### Calculated formation energies of crystals that contain tungsten

The table lists the formation energies of 11 crystals that contain tungsten, calculated with PBE in Quantum ESPRESSO 7.5. The mean atomic mass is not a calculated result but follows directly from the chemical formula.

\begin{tabular}{lrrr}
\hline
crystal & structure & mean atomic mass (u) & formation energy (eV/atom) \\
\hline
Ti5W3 & Im-3m & 98.9 & 0.071 \\
W3Mo4 & C2/m & 133.6 & -0.006 \\
NbW2Mo2 & Fmmm & 130.5 & -0.041 \\
TiV2WGe8 & C222 & 76.2 & -0.124 \\
ZrHfW4 & F-43m & 167.5 & -0.158 \\
TiNi3Ru3W & Pmm2 & 88.9 & -0.190 \\
VW3Si8 & Immm & 68.9 & -0.366 \\
ZrWN2 & P6\_3/mmc & 75.8 & -0.742 \\
WGeO4 & Pmn2\_1 & 53.4 & -1.685 \\
Mg2WMoH4O10 & P1 & 27.4 & -1.930 \\
SrWO4 & I4\_1/a & 55.9 & -2.666 \\
\hline
\end{tabular}

At the upper end of the range of formation energy lies Ti5W3 with 0.071 eV/atom. At the lower end lies SrWO4 with -2.666 eV/atom. A tendency is seen for the formation energy to be higher where the mean atomic mass is higher. Against this tendency, the formation energy of ZrHfW4 (-0.158 eV/atom) is lower than that of Ti5W3 (0.071 eV/atom), even though the mean atomic mass of ZrHfW4 (167.5 u) is higher than that of Ti5W3 (98.9 u). When the table is divided into the 3 crystals that contain oxygen and the rest, mean values of the formation energy of -2.094 eV/atom and -0.195 eV/atom are found.